Computed mean nearest-neighbour distance and work function for films that contain gold

The mean nearest-neighbour distance and work function reported here for 9 films that contain gold are calculated values. They were obtained with Quantum ESPRESSO, using PBEsol.

| crystal | crystal structure | film | mean nearest-neighbour distance (Å) | work function (eV) |
|---|---|---|---|---|
| Au3PdPt(100) | – | 8 Å, Pt at the surface | 2.734 | 5.598 |
| AgAu(11-20) | WC type | 10.1 Å | 2.783 | 4.750 |
| AgAu3(111) | Cu3Au type | 9.4 Å | 2.862 | 5.072 |
| ZnAu(10-10) | NiAs type | 10.2 Å | 2.581 | 4.296 |
| CdAu(11-20) | – | 8 Å, Cd at the surface | 2.809 | 4.428 |
| InAu3(100) | Pmmn | 9.4 Å | 2.900 | 4.922 |
| Au3Pd2(100) | – | 8 Å, Pd at the surface | 2.743 | 5.148 |
| AgAu2(010) | Immm | 10.2 Å | 2.845 | 4.916 |
| Au4Pd(001) | C2/m | 6.0 Å | 2.760 | 5.062 |

Of the crystals listed, Au3PdPt(100) has the largest work function (5.598 eV) and ZnAu(10-10) the smallest work function (4.296 eV). No clear relation between the mean nearest-neighbour distance and the work function is apparent in this table. A mean work function of 5.269 eV is obtained for the 3 crystals that contain palladium, compared with 4.731 eV for the rest.